# The minimum direct gaps of crystals that contain antimony from calculation

Calculations with GPAW 26.7.0 at the HSE06@PBE level supply the minimum direct gaps of the 8 crystals that contain antimony assembled in the table. Structural relaxation preceded the calculations and was performed with r2SCAN. Only the mean atomic mass is independent of the calculations, being determined by the formula alone. Calculations such as these say nothing about whether all of the crystals can be made, and some remain purely hypothetical.

```
crystal	structure	minimum direct gap (eV)	mean atomic mass (u)
CsSb	P2_1/c	1.1	127.3
AlInSbAs	Pmm2	0.7	84.6
AlGa2SbAs2	I-4m2	1.0	73.0
Ge2BiSbS5	Cm	0.8	70.7
Al3SbAs2	I-4m2	1.9	58.8
NbSbO4	Pna2_1	4.2	46.4
NbSbO4	P2_1/c	3.7	46.4
Sr2AlSbO6	Fm-3m	4.1	42.0
```

In most of these crystals a higher mean atomic mass is matched by a smaller minimum direct gap, although this holds as a tendency rather than a rule. One pair that goes against it is CsSb and Ge2BiSbS5. Although CsSb has the higher mean atomic mass, 127.3 u compared with 70.7 u, its minimum direct gap of 1.1 eV is larger than the 0.8 eV of Ge2BiSbS5. The largest minimum direct gap in the set belongs to NbSbO4 (Pna2_1) (4.2 eV), and the smallest to AlInSbAs (0.7 eV).